### Mean nearest-neighbour distance and density for a set of crystals that contain mercury

For this exercise we computed the mean nearest-neighbour distance and density of 8 crystals that contain mercury with PBE, using VASP, and collected the results in the following table. The column with the mean atomic mass is derived from the formula and does not come from the calculations.

```
crystal             mean nearest-neighbour distance (Å)  density (g/cm³)  mean atomic mass (u)
VInHg2As4 (I-4)                                    2.49             6.56                 108.3
Ni4Hg3Sn3 (P2/m)                                   2.66            10.72                 119.3
Zn2HgSn3P6 (P-4m2)                                 2.48             4.99                  72.8
Hg2Sn2TeSe3 (Pmmm)                                 2.94             7.63                 125.4
HfGaHg (P-6m2)                                     2.80            12.79                 149.6
HgPd2Se3 (P-3m1)                                   2.56             8.21                 108.4
Zn3Hg2Te3Se2 (Cm)                                  2.64             6.30                 113.8
Zn2CdHgO4 (P3m1)                                   2.05             7.09                  63.5
```

As for the density, the two ends of the range are marked by HfGaHg with 12.79 g/cm³ and by Zn2HgSn3P6 with 4.99 g/cm³. There is a general tendency in the table for the density to increase as the mean atomic mass increases. Contrary to this tendency, Zn3Hg2Te3Se2 has a higher mean atomic mass than Zn2CdHgO4 (113.8 u against 63.5 u), while its density is lower (6.30 g/cm³ against 7.09 g/cm³). The lower density of Zn3Hg2Te3Se2 comes from how much room its atoms occupy, not from their mass: they are in fact heavier than those of Zn2CdHgO4, but the volume per atom of 29.983 Å³ exceeds the 14.861 Å³ of Zn2CdHgO4 by enough to reverse the order. Grouping the crystals gives the following means for the density: 6.13 g/cm³ for the 3 that contain zinc, and 9.18 g/cm³ for the remainder.